The entries of the following table give the volume per atom and formation energy of 9 crystals that contain platinum, as computed with PBEsol in CP2K 2026.2.

```
crystal           volume per atom (Å³)  formation energy (eV/atom)
La2Hg3Pt3 (Amm2)                22.362                       −0.62
PtSn (NiAs type)                20.776                       −0.49
Al4Pt (Ccce)                    17.698                       −0.37
TaPt (P4/nmm)                   16.467                       −0.65
AgAu2Pt3 (C2)                   15.931                        0.04
Al3Pt (R-3m)                    15.766                       −0.40
TiPtSiGe (Pm)                   15.748                       −0.55
NiPt3Si3Ge (Pm)                 14.650                       −0.62
HfNi2PtSi4 (Pm)                 14.380                       −0.56
```

Comparing the formation energy with the volume per atom across the table reveals no clear trend.